We computed band gaps with rev-vdW-DF2 in CP2K 2026.2 for 14 crystals that contain zinc, and the table gives the results. The structures used here had already been relaxed with r2SCAN. The mean atomic mass in the table is not a calculated result: it follows directly from the chemical formula.

| crystal | mean atomic mass (u) | band gap (eV) |
|---|---|---|
| ZrZn (CsCl type) | 78.30 | 0.00 |
| ZnSnSb2 (I-42d) | 106.90 | 0.00 |
| La2Zn17 (R-3m) | 73.12 | 0.00 |
| Sr2ZnPd2 (C2/c) | 90.69 | 0.00 |
| ZnAu2SnTe4 (I-42m) | 136.05 | 0.00 |
| ZnAu2SnSe4 (I-42m) | 111.74 | 0.00 |
| Zn5TeSeS3 (Imm2) | 62.97 | 0.99 |
| MgZnO2 (C2/m) | 30.42 | 1.95 |
| ZnS (zinc blende) | 48.72 | 1.97 |
| ZnS (R3m) | 48.72 | 2.00 |
| ZnS (wurtzite) | 48.72 | 2.03 |
| ZrZnAl2N4 (Pm) | 33.32 | 2.50 |
| TiZnO3 (R-3) | 32.25 | 3.06 |
| MgSc4ZnO8 (F-43m) | 28.39 | 3.52 |

If we split the table, the 3 crystals that contain oxygen average 2.84 eV in band gap, the remaining ones 0.86 eV. If you compare crystals two at a time, the one with the larger band gap mostly has the lower mean atomic mass. The tendency does not hold for ZnS (wurtzite) compared with MgZnO2. Although the band gap of ZnS (wurtzite) is larger, at 2.03 eV against 1.95 eV, its mean atomic mass of 48.72 u is higher than the 30.42 u of MgZnO2.